Band gaps of crystals of space group Ia-3

We ran r2SCAN calculations in the unnamed code on 6 crystals of space group Ia-3, and the table shows the resulting band gaps. Before these calculations, all structures were relaxed with PBEsol. While the other values are calculated, the mean atomic mass is read off from the composition given by the formula.

| crystal | band gap (eV) | mean atomic mass (u) |
|---|---|---|
| V2O3 | 0.000 | 30.0 |
| In2O3 | 1.651 | 55.5 |
| Ga2O3 | 3.180 | 37.5 |
| Gd2O3 | 3.816 | 72.5 |
| Sc2O3 | 4.463 | 27.6 |
| Y2O3 | 4.756 | 45.2 |

No clear trend links the band gap to the mean atomic mass in the data shown here.